For 8 crystals of four elements, the band gaps were computed with WC. The program used was GPAW. The table summarises the results. All structures had been relaxed beforehand, using PBEsol. We should point out that the mean atomic mass is simply obtained from the formula and was not calculated.

| crystal | structure | band gap (eV) | mean atomic mass (u) |
|---|---|---|---|
| Cs2NaScF6 | Fm-3m | 7.005 | 44.78 |
| Mg2HfSnO6 | R3 | 3.862 | 44.18 |
| ScFeBi2O6 | R3 | 0.866 | 61.48 |
| MgZn4Cd3O8 | P3m1 | 0.302 | 46.94 |
| Hf3Ti2WN6 | Pm | 0.000 | 74.92 |
| Fe3NiAsP | Pmn2_1 | 0.000 | 55.35 |
| MgNbPBr | Pmm2 | 0.000 | 57.02 |
| YScGaAu | P-43m | 0.000 | 100.14 |

A similar mean atomic mass does not imply a similar band gap, as Cs2NaScF6 (44.78 u, 7.005 eV) and Mg2HfSnO6 (44.18 u, 3.862 eV) show. In most cases, a crystal whose mean atomic mass is higher has a band gap that is smaller. The trend does not hold for ScFeBi2O6 and Fe3NiAsP. Although the mean atomic mass of ScFeBi2O6 is higher (61.48 u compared with 55.35 u), its band gap of 0.866 eV is larger than the 0.000 eV of Fe3NiAsP.